The table lists the elastic constant C44 and bulk modulus of 9 crystals that contain arsenic. All values were calculated with PBE in CP2K 2026.2.

| crystal | C44 (GPa) | bulk modulus (GPa) |
|---|---|---|
| NbAs (NiAs type) | 179.0 | 154.6 |
| AlB2AsP2 (I-4m2) | 101.7 | 115.1 |
| WSiAs (P4/nmm) | 95.0 | 168.3 |
| AlB2As3 (I-4m2) | 84.1 | 98.8 |
| WAs (I4_1md) | 75.0 | 200.8 |
| Al4AsP3 (P-4m2) | 59.4 | 78.2 |
| Ga2AsP (R3m) | 41.1 | 68.0 |
| Al3AsP2 (P3m1) | 40.5 | 76.2 |
| AlAsO4 (I-4) | 18.6 | 23.6 |

Of all entries, NbAs shows the highest elastic constant C44, 179.0 GPa. At the other end is AlAsO4, with 18.6 GPa. A higher elastic constant C44 usually goes with a higher bulk modulus in this table. AlB2AsP2 goes against this. Its elastic constant C44 is higher than that of WAs (101.7 GPa against 75.0 GPa). Yet its bulk modulus is lower (115.1 GPa against 200.8 GPa).